### Crystals that contain silicon: volume per atom and minimum direct gap

Below you'll find the volume per atom and minimum direct gap of 9 crystals that contain silicon. Everything was calculated in SIESTA at the PW91 level.

| crystal | structure | volume per atom (Å³) | minimum direct gap (eV) |
|---|---|---|---|
| TiCd2SiO6 | Fm-3m | 10.5 | 0.493 |
| Si2Ge | C2/m | 21.8 | 1.155 |
| Si3N4 | P6_3/m | 10.7 | 4.298 |
| SiO2 | Fd-3m | 17.6 | 5.771 |
| RuSi | P2_13 | 13.5 | 0.313 |
| Si2GeSnO8 | C2 | 14.9 | 2.943 |
| Si2GeO6 | C2 | 12.9 | 4.432 |
| Si3N4 | Fd-3m | 8.5 | 3.300 |
| SiGeO4 | P-6m2 | 19.7 | 3.451 |

Of all the crystals listed, Si2Ge comes out with the largest volume per atom, 21.8 Å³, while Si3N4 (Fd-3m) has the smallest, 8.5 Å³. Between volume per atom and minimum direct gap there's no clear relation in this table.

Of the crystals listed, 4 contain germanium. Their volume per atom averages 17.3 Å³, against 12.2 Å³ for the remaining ones. With volume per atom at 10.5 Å³ and 10.7 Å³, TiCd2SiO6 and Si3N4 (P6_3/m) are practically twins there, but not in minimum direct gap, where they have 0.493 eV and 4.298 eV.